Summary of maximum atomic spin moment, density of states near the Fermi level and degree of spin polarisation near the Fermi level across crystals of four elements

For 8 crystals of four elements, the table lists maximum atomic spin moment, density of states near the Fermi level and degree of spin polarisation near the Fermi level. These are calculated values, obtained with PBE in GPAW. The crystal structures themselves come from an earlier relaxation with PBEsol.

\begin{tabular}{lrrrr}
\hline
crystal & structure & max. spin moment of an atom (μB) & DOS within 0.2 eV of the Fermi level (states/eV per atom) & degree of spin polarisation (\%) \\
\hline
Sr2IrSnO6 & P4/mmm & 0.2 & 0.405 & 5.87 \\
CaZrRu2O6 & R32 & 0.6 & 0.610 & 32.73 \\
Sr2HgOsO6 & Fm-3m & 1.3 & 0.445 & 99.68 \\
ZrHfVSe6 & P3m1 & 1.7 & 0.486 & 35.54 \\
CaMnFeAs2 & I-4m2 & 2.1 & 0.646 & 41.08 \\
MnFe5Co2Ni2 & P4/mmm & 2.7 & 1.188 & 44.53 \\
Mn2AgAuAs2 & P-4m2 & 3.4 & 0.443 & 12.25 \\
LuScMn2O6 & P-3m1 & 3.5 & 0.130 & 23.02 \\
\hline
\end{tabular}

The table suggests that the density of states near the Fermi level tends to be higher in crystals whose degree of spin polarisation near the Fermi level is higher, at least as a rule. Sr2HgOsO6 goes against this: its degree of spin polarisation near the Fermi level is higher than that of CaZrRu2O6 (99.68 % against 32.73 %), yet its density of states near the Fermi level is lower (0.445 states/eV per atom against 0.610 states/eV per atom).